Calculated birefringence, refractive index and shear modulus of crystals that contain sulfur

The table lists the birefringence, refractive index and shear modulus of 9 crystals that contain sulfur, which I calculated with PBEsol in VASP 6.6.1.

| crystal | structure | birefringence, extraordinary less ordinary index | long-wavelength refractive index | shear modulus (GPa) |
|---|---|---|---|---|
| Li3TaS4 | P-43m | 0.00 | 1.7 | 7 |
| Rb2S | antifluorite | 0.00 | 1.8 | 8 |
| CsKS | P4/nmm | 0.06 | 1.9 | 8 |
| Mg3CdSeS3 | P3m1 | 0.00 | 2.2 | 17 |
| MgCdS2 | I-42d | 0.00 | 2.2 | 18 |
| Mg4Se3S | Pm-3m | 0.00 | 2.5 | 47 |
| BPS4 | I-4 | -0.02 | 2.6 | 28 |
| NbCu3S4 | P-43m | 0.00 | 2.6 | 28 |
| LaTlS2 | R-3m | 0.01 | 2.7 | 23 |

Of all entries, Mg4Se3S shows the highest shear modulus, at 47 GPa, while the lowest shear modulus belongs to Li3TaS4, at 7 GPa. Crystals with a higher refractive index mostly have a higher shear modulus as well. An exception to this tendency: LaTlS2 has a refractive index of 2.7, above the 2.5 of Mg4Se3S, but its shear modulus (23 GPa) is lower than that of Mg4Se3S (47 GPa).